Fermi velocity and density of states near the Fermi level across crystals that contain copper

The rows hold 8 crystals that contain copper. Their Fermi velocity and density of states near the Fermi level are calculated values, obtained with optB88-vdW in VASP. The structures were relaxed beforehand with PBE. Unlike the other values, mean atomic mass is taken directly from the formula.

| crystal | mean Fermi velocity (×10⁵ m/s) | mean atomic mass (u) | DOS within 0.2 eV of the Fermi level (states/eV per atom) |
|---|---|---|---|
| Cu2IN (P-4m2) | 3.06 | 67 | 0.709 |
| InCuPd (P3m1) | 8.15 | 95 | 0.372 |
| NiCuIr (Fmm2) | 2.73 | 105 | 1.351 |
| InNiCu (P3m1) | 5.87 | 79 | 0.505 |
| TiTaCuRu (F-43m) | 2.63 | 98 | 0.816 |
| Cu2NF (P-4m2) | 3.36 | 40 | 0.338 |
| AlCuTe2 (R-3m) | 5.37 | 86 | 0.469 |
| InCuTe2 (C2/m) | 5.65 | 108 | 0.670 |

The Fermi velocity ranges from 2.63 ×10⁵ m/s for TiTaCuRu to 8.15 ×10⁵ m/s for InCuPd. Sort the rows by Fermi velocity, and the density of states near the Fermi level mostly falls. Compare InNiCu with Cu2NF. The Fermi velocity is 5.87 ×10⁵ m/s for InNiCu and 3.36 ×10⁵ m/s for Cu2NF. The density of states near the Fermi level is 0.505 states/eV per atom and 0.338 states/eV per atom. So InNiCu has the higher Fermi velocity and yet the higher density of states near the Fermi level. The 3 crystals that contain indium have a mean Fermi velocity of 6.56 ×10⁵ m/s. The others average 3.43 ×10⁵ m/s.